Crystals that contain tellurium: density of states near the Fermi level, Fermi velocity and density

Here are 7 crystals that contain tellurium, each with its density of states near the Fermi level, Fermi velocity and density. None of these numbers is measured. They come from WC calculations that I ran in Quantum ESPRESSO.

| crystal | structure | DOS within 0.2 eV of the Fermi level (states/eV per atom) | mean Fermi velocity (×10⁵ m/s) | density (g/cm³) |
|---|---|---|---|---|
| PtTe2 | CdI2 type | 0.419 | 5.8 | 10.205 |
| HfTe2 | CdI2 type | 0.311 | 5.1 | 8.330 |
| PdTe2 | CdI2 type | 0.495 | 6.8 | 8.289 |
| NiTe2 | CdI2 type | 0.540 | 5.9 | 7.867 |
| ZnTe | rock salt | 0.506 | 6.8 | 7.063 |
| YTe | rock salt | 0.555 | 8.1 | 6.370 |
| BeTe | rock salt | 0.294 | 6.8 | 6.015 |

The highest density in the table belongs to PtTe2, at 10.205 g/cm³, and the lowest to BeTe, at 6.015 g/cm³. I see a general tendency for the Fermi velocity to be lower when the density is higher. It is a tendency, not a law. The rule does not hold for PtTe2 compared with HfTe2. Its density is higher (10.205 g/cm³ versus 8.330 g/cm³), but its Fermi velocity is higher (5.8 ×10⁵ m/s versus 5.1 ×10⁵ m/s).